Crystals that contain oxygen: density of states near the Fermi level and net spin moment per atom

For 9 crystals that contain oxygen, the density of states near the Fermi level and net spin moment per atom were calculated with PBEsol using VASP, and the results are collected in the table below.

| crystal | structure | DOS within 0.2 eV of the Fermi level (states/eV per atom) | net moment per atom (μB) |
|---|---|---|---|
| Ca2VFeO6 | P4/mmm | 0.264 | 0.25 |
| Li2V2Te3O3 | R3 | 0.323 | 0.39 |
| La2ScFeO6 | P4/mmm | 0.397 | 0.23 |
| ZnCoO2 | P-6m2 | 0.500 | 0.75 |
| CaFeSO | P6_3mc | 0.615 | 0.99 |
| InFeO3 | P6_3/mmc | 0.732 | 0.55 |
| Nd2AlFeO6 | Fm-3m | 1.804 | 0.75 |
| Nd2FeCoO6 | P4/mmm | 2.031 | 1.04 |
| Pr2SO2 | P-3m1 | 2.509 | 0.80 |

There is a general tendency for the net spin moment per atom to be larger where the density of states near the Fermi level is higher, although the pattern is not strict. An exception is Nd2AlFeO6 compared with CaFeSO: although the density of states near the Fermi level of Nd2AlFeO6 is higher (1.804 states/eV per atom against 0.615 states/eV per atom), its net spin moment per atom is smaller (0.75 μB against 0.99 μB). In terms of density of states near the Fermi level, Pr2SO2 (2.509 states/eV per atom) and Ca2VFeO6 (0.264 states/eV per atom) mark the two ends of the range.